The following table holds results for 10 crystals that contain zinc, namely their minimum direct gaps. These were computed with PBE in CP2K 2026.2. The crystal structures used here were relaxed beforehand with LDA. The mean atomic mass is taken from the formula of each crystal and does not come from the calculations.

| crystal | structure | mean atomic mass (u) | minimum direct gap (eV) |
|---|---|---|---|
| MgZnO2 | Cm | 30.4 | 2.02 |
| Zn5TeS4 | I-4m2 | 58.3 | 1.33 |
| Zn4WO7 | F-43m | 46.4 | 2.90 |
| MgZnF4 | Cmmm | 27.6 | 5.14 |
| ZnCdF4 | Cmmm | 42.3 | 3.05 |
| MgZnO2 | Cmmm | 30.4 | 2.05 |
| ZnGeAs2 | I-42d | 72.0 | 0.38 |
| ZnCdW2O8 | P2 | 56.1 | 3.02 |
| LuZn3As2P | P-6m2 | 78.8 | 0.86 |
| ZnS | R3m | 48.7 | 2.37 |

The mean atomic mass mostly runs against the minimum direct gap, so that a larger minimum direct gap tends to come with a lower mean atomic mass. This does not hold for ZnCdW2O8 and MgZnO2 (Cm). Although ZnCdW2O8 has the larger minimum direct gap of the two (3.02 eV against 2.02 eV), its mean atomic mass is higher, at 56.1 u against 30.4 u. Likewise, Zn4WO7 has a larger minimum direct gap than MgZnO2 (Cmmm) (2.90 eV and 2.05 eV), while its mean atomic mass is higher than that of MgZnO2 (Cmmm) (46.4 u and 30.4 u).